Crystals that contain oxygen: minimum direct gaps

This record gives calculated minimum direct gaps for 15 crystals that contain oxygen. The calculations were run in GPAW with PBE+D3. The structures were not relaxed in these runs. They had been relaxed earlier with PBE. Unlike the other columns, the mean atomic mass came directly from the composition.

```
crystal            mean atomic mass (u)  minimum direct gap (eV)
ZnCdSnO4 (Pmc2_1)                  51.5                    0.551
MgZn2CdO4 (Pm)                     41.4                    0.757
ZnSn2O5 (Cmcm)                     47.8                    0.956
AlInCu2O4 (P-3m1)                  41.6                    1.222
Ge2N2O (Cmc2_1)                    37.9                    2.721
CsSbH2O4 (P2_1)                    40.1                    2.870
Mg5ZnO6 (P31m)                     23.6                    2.953
SnSiO4 (C2)                        35.1                    2.958
AlGaO3 (Cm)                        28.9                    3.129
Si2SnO6 (C222)                     30.1                    3.190
ZnBe3O4 (Amm2)                     19.6                    3.535
AlGaO3 (R-3)                       28.9                    3.796
SiGeO4 (P2_1)                      27.5                    4.331
CsPH2O4 (P2_1)                     28.7                    5.217
BeO (P4_2/mnm)                     12.5                    7.124
```

The minimum direct gap was largest for BeO (7.124 eV) and smallest for ZnCdSnO4 (0.551 eV). A higher mean atomic mass mostly went together with a smaller minimum direct gap. The trend did not hold for AlGaO3 (R-3) compared with Mg5ZnO6. Although AlGaO3 (R-3) had the higher mean atomic mass (28.9 u versus 23.6 u), its minimum direct gap (3.796 eV) was larger than that of Mg5ZnO6 (2.953 eV). The mean minimum direct gap was 1.750 eV among the 5 crystals that contain zinc and 3.656 eV among the rest.